Point defects in crystals that contain germanium: substitution energy and maximum gap near the Fermi level

The following table gives calculated values of substitution energy and maximum gap near the Fermi level for 7 point defects in crystals that contain germanium. All calculations used rev-vdW-DF2 and were run in Quantum ESPRESSO.

| crystal | crystal structure | defect | substitution energy (eV) | max. gap near the Fermi level (eV) |
|---|---|---|---|---|
| Sc2Ge2Te5 | P-3m1 | Hg-doped, cell of 36 atoms | 3.11 | 0.3 |
| GeS | Pnma | N-doped, cell of 32 atoms | 2.13 | 1.0 |
| Ge2As2Te5 | P-3m1 | P-doped, cell of 36 atoms | 1.10 | 0.2 |
| Ge2SnTe2Se | P3m1 | As-doped, cell of 24 atoms | 0.86 | 0.3 |
| GeBi2Sb2Te7 | P-3m1 | I-doped, cell of 36 atoms | -0.09 | 0.2 |
| Ge2SeS | Pmn2_1 | Al-doped, cell of 32 atoms | -0.11 | 0.7 |
| GeBi2Te4 | R-3m | Ga-doped, cell of 28 atoms | -0.13 | 0.5 |

The highest substitution energy in the table belongs to Hg-doped Sc2Ge2Te5, with 3.11 eV. The lowest belongs to Ga-doped GeBi2Te4, with -0.13 eV. No clear trend connects the substitution energy with the maximum gap near the Fermi level for these crystals.

The defect energies are for neutral defects, with atoms exchanged with the pure elements.